# Calculated formation energy and shear modulus of crystals of two elements

Values of formation energy and shear modulus are given for 10 crystals of two elements. All were obtained from PBE calculations performed with GPAW 26.7.0.

```
crystal    structure  formation energy (eV/atom)  shear modulus (GPa)
NbP        NiAs type                       -0.99                  109
Nb2Mo         I4/mmm                       -0.10                   58
Si2Ge       I4_1/amd                        0.03                   58
Si3Sn           P3m1                        0.15                   44
ZnSe     zinc blende                       -0.71                   27
MnCd       CsCl type                        0.32                   23
GaAs       rock salt                       -0.04                   21
ZnAu       CsCl type                       -0.22                   20
BaSi2         P6/mmm                       -0.33                   19
NaBr        P6_3/mmc                       -1.63                    4
```

The shear modulus does not vary in any consistent way with the formation energy among these crystals.